Computed formation energy, mean nearest-neighbour distance and c-axis lattice thermal conductivity at 300 K in crystals of three elements

The following table gives the formation energy, mean nearest-neighbour distance and c-axis lattice thermal conductivity at 300 K of 8 crystals of three elements. Every value in it was calculated with r2SCAN in VASP.

\begin{tabular}{lrrr}
\hline
crystal & formation energy (eV/atom) & mean nearest-neighbour distance (Å) & c-axis lattice thermal conductivity at 300 K (W/(m K)) \\
\hline
CsYSe2 (R-3m) & -2.0359 & 3.0741 & 1.94 \\
Ca2MgSe3 (P-3m1) & -2.0124 & 2.8670 & 6.51 \\
NaBeSb (P6\_3/mmc) & -0.2957 & 2.7134 & 1.49 \\
In3SbP2 (I-4m2) & -0.2823 & 2.6208 & 11.22 \\
GaAlAs2 (P-4m2) & -0.5413 & 2.4554 & 40.75 \\
GaAlP2 (P-4m2) & -0.6309 & 2.3651 & 45.18 \\
GaSiP (R3m) & -0.3201 & 2.3250 & 46.20 \\
LiAlO2 (I4\_1/amd) & -3.0043 & 1.8934 & 21.18 \\
\hline
\end{tabular}

I find the highest c-axis lattice thermal conductivity at 300 K for GaSiP, at 46.20 W/(m K), and the lowest for NaBeSb, at 1.49 W/(m K). As a rough rule, the larger the mean nearest-neighbour distance, the lower the c-axis lattice thermal conductivity at 300 K, with some exceptions. Compare GaAlP2 and LiAlO2. The mean nearest-neighbour distance is 2.3651 Å for GaAlP2 and 1.8934 Å for LiAlO2, the c-axis lattice thermal conductivity at 300 K 45.18 W/(m K) and 21.18 W/(m K). Here the crystal with the larger mean nearest-neighbour distance has the higher c-axis lattice thermal conductivity at 300 K, contrary to the trend.